## Survey of formation energy and band gap across crystals of space group Cm

The following 12 crystals of space group Cm were calculated with HSE06. The program was VASP. The table shows their formation energy and band gap. The mean atomic mass depends only on the formula. It is therefore not an outcome of the calculations.

<table>
<tr><th>crystal</th><th>formation energy (eV/atom)</th><th>mean atomic mass (u)</th><th>band gap (eV)</th></tr>
<tr><td>Al5Ga3Sb4As4</td><td>-0.2139</td><td>70.68</td><td>0.75</td></tr>
<tr><td>Cu2HgSnSeS3</td><td>-0.3911</td><td>77.69</td><td>0.76</td></tr>
<tr><td>Cu2HgSiTeSeS2</td><td>-0.3932</td><td>78.31</td><td>1.20</td></tr>
<tr><td>Al2GaCd3Sb3Te3</td><td>-0.4007</td><td>100.75</td><td>1.33</td></tr>
<tr><td>ZnInAgTe3</td><td>-0.4682</td><td>111.81</td><td>1.00</td></tr>
<tr><td>Li2HgSiTe3S</td><td>-0.6465</td><td>82.18</td><td>1.58</td></tr>
<tr><td>Zn3HgSe4</td><td>-0.7077</td><td>89.08</td><td>1.49</td></tr>
<tr><td>ZnIn2Se3S</td><td>-0.7336</td><td>80.57</td><td>1.92</td></tr>
<tr><td>MgHgS2</td><td>-0.8772</td><td>72.25</td><td>2.08</td></tr>
<tr><td>Mg5TeSe3S</td><td>-1.3134</td><td>51.81</td><td>2.37</td></tr>
<tr><td>Mg5TeSeS3</td><td>-1.3567</td><td>42.43</td><td>2.72</td></tr>
<tr><td>MgVPO6</td><td>-2.4500</td><td>22.47</td><td>3.92</td></tr>
</table>

Crystals with a larger band gap tend to have a lower formation energy. The rule is not strict. Not every pair follows this. Cu2HgSiTeSeS2 has a band gap of 1.20 eV, and ZnInAgTe3 one of 1.00 eV. The formation energy of Cu2HgSiTeSeS2 is higher, however, at -0.3932 eV/atom compared with -0.4682 eV/atom. The band gap spans a range from 0.75 eV for Al5Ga3Sb4As4 to 3.92 eV for MgVPO6. On average, the band gap is 2.77 eV for the 4 crystals that contain magnesium, and 1.25 eV for the rest.